All values in the table come from PBEsol calculations in Quantum ESPRESSO, and they cover the maximum atomic spin moment and density of states near the Fermi level of 14 point defects in crystals that contain vanadium.

<table>
<tr><th>crystal</th><th>crystal structure</th><th>defect</th><th>max. spin moment of an atom (μB)</th><th>DOS within 0.4 eV of the Fermi level (states/eV per atom)</th></tr>
<tr><td>V3Pt</td><td>Pm-3n</td><td>Fe-doped, cell of 32 atoms</td><td>1.682</td><td>1.21</td></tr>
<tr><td>VCoSb</td><td>half-Heusler</td><td>W-doped, cell of 24 atoms</td><td>1.334</td><td>1.00</td></tr>
<tr><td>VPt3</td><td>Cu3Au type</td><td>12.5% Ti</td><td>1.417</td><td>0.98</td></tr>
<tr><td>VFeN2</td><td>P-4m2</td><td>Mn-doped, cell of 32 atoms</td><td>0.089</td><td>0.81</td></tr>
<tr><td>VClO</td><td>–</td><td>12.5% Se, sheet</td><td>1.468</td><td>0.71</td></tr>
<tr><td>V2CO2</td><td>–</td><td>Fe-doped, sheet, cell of 20 atoms</td><td>2.497</td><td>0.66</td></tr>
<tr><td>TiVBe4</td><td>F-43m</td><td>12.5% Zr</td><td>1.369</td><td>0.64</td></tr>
<tr><td>VS2</td><td>–</td><td>V vacancy, sheet, cell of 35 atoms</td><td>0.362</td><td>0.52</td></tr>
<tr><td>VO2</td><td>P4_2/mnm</td><td>Ru-doped, cell of 24 atoms</td><td>0.651</td><td>0.51</td></tr>
<tr><td>VTlAgF6</td><td>F-43m</td><td>Tl vacancy, cell of 35 atoms</td><td>0.597</td><td>0.48</td></tr>
<tr><td>Nb4VSe8</td><td>P6_3/mmc</td><td>Se vacancy (3-fold site), cell of 25 atoms</td><td>1.655</td><td>0.46</td></tr>
<tr><td>VWN2</td><td>P-6m2</td><td>11.1% Co</td><td>1.633</td><td>0.44</td></tr>
<tr><td>HfTiV2O8</td><td>Cmm2</td><td>Ti-on-V antisite (site 1 of 2), cell of 24 atoms</td><td>0.809</td><td>0.33</td></tr>
<tr><td>HfVO4</td><td>Cmmm</td><td>In-doped, cell of 24 atoms</td><td>0.716</td><td>0.33</td></tr>
</table>

Looking at maximum atomic spin moment, Fe-doped V2CO2 comes out highest at 2.497 μB and Mn-doped VFeN2 lowest at 0.089 μB. Between the maximum atomic spin moment and the density of states near the Fermi level there is no clear connection in these results. For Fe-doped V3Pt and the Se vacancy in Nb4VSe8, a similar maximum atomic spin moment (1.682 μB, 1.655 μB) goes with a clearly different density of states near the Fermi level (1.21 states/eV per atom, 0.46 states/eV per atom).